Band gap, ionisation energy and electron affinity of films with (110) faces

The table lists band gap, ionisation energy and electron affinity for 14 films with (110) faces, all computed with LDA in GPAW 26.7.0.

| crystal | crystal structure | film | band gap (eV) | ionisation energy (eV) | electron affinity (eV) |
|---|---|---|---|---|---|
| CsCl(110) | – | 8 Å, Cs at the surface | 4.42 | 5.635 | 1.2 |
| CuPN2(110) | I-42d | 6.2 Å | 1.56 | 5.936 | 4.4 |
| AlSb(110) | zinc blende | 15.2 Å | 0.49 | 5.034 | 4.5 |
| ZrO2(110) | I4_1/amd | 4.2 Å | 2.73 | 5.529 | 2.8 |
| ZnSe(110) | zinc blende | 11.8 Å | 1.71 | 5.793 | 4.1 |
| AlAgTe2(110) | I-42d | 6.6 Å | 0.60 | 5.592 | 5.0 |
| CdO(110) | zinc blende | 3.5 Å | 0.91 | 6.051 | 5.1 |
| SrO(110) | rock salt | 7.2 Å | 1.95 | 3.493 | 1.5 |
| InP(110) | – | 12 Å, P at the surface | 1.03 | 5.325 | 4.3 |
| Ge(110) | Ia-3 | 7.3 Å, H-capped | 0.59 | 4.584 | 4.0 |
| Si2N2O(110) | Cmc2_1 | 4.7 Å | 3.40 | 7.029 | 3.6 |
| SiS2(110) | I-42d | 17.1 Å | 2.24 | 6.830 | 4.6 |
| CaF2(110) | fluorite | 15.1 Å | 5.94 | 7.012 | 1.1 |
| ZnGeAs2(110) | – | 8 Å, As at the surface | 0.30 | 5.091 | 4.8 |

The electron affinity ranges from 1.1 eV for CaF2(110) to 5.1 eV for CdO(110). The electron affinity and the band gap tend to move in opposite directions: larger electron affinity, smaller band gap. Compare SiS2(110) and Ge(110): the electron affinity of SiS2(110) is larger (4.6 eV against 4.0 eV), while its band gap is larger (2.24 eV against 0.59 eV).